We calculated the band gaps of 8 crystals that contain chlorine with PW91, using GPAW 26.7.0, and collected the results in this table. These calculations start from structures that were relaxed with PBEsol beforehand. No calculation is needed for the mean atomic mass, since the formula fixes it.

```
crystal     structure  mean atomic mass (u)  band gap (eV)
CsLuCl4          R-3m                 74.95           4.81
In2CuAgCl8        P-4                 57.05           1.09
Al2CuAgCl8        P-4                 42.41           2.33
Sb2PCl           P3m1                 77.49           0.00
Li2CuCl3        P-3m1                 30.63           2.12
PbCl2            Pnma                 92.70           3.83
NiAgAsCl          R3m                 69.23           0.00
In2SbCl          R-3m                 96.71           0.00
```

For this set, the mean atomic mass and the band gap look largely unrelated.